Listed below are 18 point defects in crystals that contain nitrogen together with their gap between filled and empty levels and maximum atomic spin moment. Each value is the result of an r2SCAN calculation performed in GPAW. Prior to these calculations, all structures were relaxed with PBEsol.

| crystal | crystal structure | defect | gap between filled and empty levels (eV) | max. spin moment of an atom (μB) |
|---|---|---|---|---|
| Si3Ge3N8 | R-3m | Ge vacancy (4-fold site), cell of 27 atoms | 0.0 | 0.27 |
| Si2N2O | Cmc2_1 | 25% P | 1.3 | 0.31 |
| Hf3N4 | Fd-3m | far pair of Al dopants, cell of 28 atoms | 0.0 | 0.06 |
| AlB2N3 | P3m1 | 25% Si | 0.0 | 0.16 |
| GaN | wurtzite | Ga vacancy, cell of 35 atoms | 0.3 | 0.28 |
| GaAl3N4 | P-43m | N vacancy, cell of 31 atoms | 0.0 | 0.15 |
| GaInN2 | P-4m2 | In vacancy, cell of 31 atoms | 0.2 | 0.26 |
| ZnGeN2 | P3m1 | Zn-on-Ge antisite, cell of 36 atoms | 0.0 | 0.00 |
| Ge3N4 | I-43d | Ge vacancy, cell of 27 atoms | 0.7 | 0.29 |
| Al2Ga3N5 | Cm | Cd-doped, cell of 30 atoms | 0.0 | 0.08 |
| Si5GeN8 | I-4 | Si vacancy (site 2 of 2), cell of 27 atoms | 0.4 | 0.26 |
| AlGa5N6 | Cm | Ga vacancy (site 4 of 5), cell of 35 atoms | 0.3 | 0.27 |
| GaAlN2 | C222 | Hg-doped, −1.5% biaxial strain in the (110) plane, cell of 32 atoms | 0.0 | 0.09 |
| LaBN2 | P-1 | B interstitial, cell of 25 atoms | 0.4 | 0.08 |
| SiGe5N8 | I-4 | Ge vacancy (site 2 of 2), cell of 27 atoms | 0.6 | 0.30 |
| AgBC4N4 | P-43m | Al-doped, cell of 40 atoms | 1.6 | 0.31 |
| AlGa4InN6 | Cm | N interstitial, cell of 37 atoms | 0.5 | 0.26 |
| Si3N4 | I-43d | B-doped, cell of 28 atoms | 0.0 | 0.04 |

Crystals with a larger maximum atomic spin moment tend to have a larger gap between filled and empty levels as well, although the relation is not strict. The tendency does not hold for the Ge vacancy in Si3Ge3N8 and the B interstitial in LaBN2: with 0.27 μB the maximum atomic spin moment of the Ge vacancy in Si3Ge3N8 is larger than the 0.08 μB of the B interstitial in LaBN2, while the gap between filled and empty levels of the Ge vacancy in Si3Ge3N8, 0.0 eV, is smaller than that of the B interstitial in LaBN2, 0.4 eV.